Listed below are 12 crystals of the CsCl type with their product of resistivity and mean free path, mean nearest-neighbour distance and Drude plasma energy, as obtained from PBEsol calculations in VASP.

| crystal | resistivity × mean free path (×10⁻¹⁶ Ω m²) | mean nearest-neighbour distance (Å) | Drude plasma energy (eV) |
|---|---|---|---|
| TaV | 3.78 | 2.71 | 8.39 |
| AlCu | 8.99 | 2.56 | 7.54 |
| AlNi | 7.24 | 2.48 | 7.27 |
| ZnPt | 8.62 | 2.63 | 6.89 |
| HfCo | 6.27 | 2.69 | 5.97 |
| LaAg | 10.05 | 3.25 | 5.23 |
| TiGa | 7.55 | 2.71 | 4.80 |
| SrLi | 12.51 | 3.63 | 4.62 |
| HfOs | 22.30 | 2.79 | 4.53 |
| YMg | 11.27 | 3.25 | 3.77 |
| ScAl | 20.06 | 2.90 | 3.48 |
| KBa | 25.46 | 4.39 | 2.92 |

Across the table, the mean nearest-neighbour distance ranges from 2.48 Å for AlNi to 4.39 Å for KBa. A larger mean nearest-neighbour distance mostly goes with a lower Drude plasma energy in this set. The tendency does not hold in every case. Compare SrLi and ScAl: the former has the larger mean nearest-neighbour distance (3.63 Å against 2.90 Å), but its Drude plasma energy is higher (4.62 eV against 3.48 eV). TaV and HfCo have nearly the same mean nearest-neighbour distance (2.71 Å and 2.69 Å), but their Drude plasma energy differs clearly: 8.39 eV and 5.97 eV.